## Calculated volume per atom, density and minimum direct gap for crystals that contain hafnium

We calculated the volume per atom, density and minimum direct gap of 10 crystals that contain hafnium with LDA, using SIESTA 5.4.2. The results are summarized in the table.

```
crystal    structure  volume per atom (Å³)  density (g/cm³)  minimum direct gap (eV)
HfTi2SiO8         Pm                  10.0              6.0                      1.7
Zr2HfTiO8       Pmm2                  10.2              7.3                      1.8
Hf3TiO8        I-42m                  10.4              9.4                      3.5
ZrHfO4      I4_1/amd                  10.5              8.8                      3.5
HfCdO3           R-3                  12.6              9.0                      3.3
ZrHfSn2O6     P4/mmm                  13.6              7.4                      1.7
BaHf2SnO6     P4/mmm                  13.7              8.6                      3.2
BaHf2SnO6       Pmm2                  13.8              8.5                      3.2
Hf2BrN2Cl        R3m                  16.7              8.3                      2.4
HfS2          P6_3mc                  21.0              6.4                      1.7
```

The highest density in the table belongs to Hf3TiO8, at 9.4 g/cm³, and the lowest to HfTi2SiO8, at 6.0 g/cm³. Crystals with a higher density tend to have a larger minimum direct gap as well. Compare HfCdO3 with ZrHfO4: the density is 9.0 g/cm³ for HfCdO3 and 8.8 g/cm³ for ZrHfO4, so HfCdO3 has the higher density. Its minimum direct gap, however, is smaller, 3.3 eV against 3.5 eV.